## Densities of states near the Fermi level for a set of crystals of space group Fm-3m

For this exercise I calculated the densities of states near the Fermi level of 8 crystals of space group Fm-3m with r2SCAN+SOC, running the unnamed code, and collected the results in the table below. All calculations start from structures relaxed with another method, PBEsol. The mean atomic mass column is taken from the formula, not from the calculations.

```
crystal    mean atomic mass (u)  DOS within 0.2 eV of the Fermi level (states/eV per atom)
Ga3Au                     101.5                                                      0.302
Hf2Ga6C                    87.5                                                      0.578
Zr2Ga6C                    68.1                                                      0.559
Cs2AgPdF6                  59.4                                                      0.418
Ti2Ga6C                    58.5                                                      0.783
Rb2AgPdF6                  49.9                                                      0.401
K2AgPdF6                   40.6                                                      0.392
Na2AgPdF6                  37.4                                                      0.383
```

Sorting the table by density of states near the Fermi level does not bring the mean atomic mass values into any recognizable order.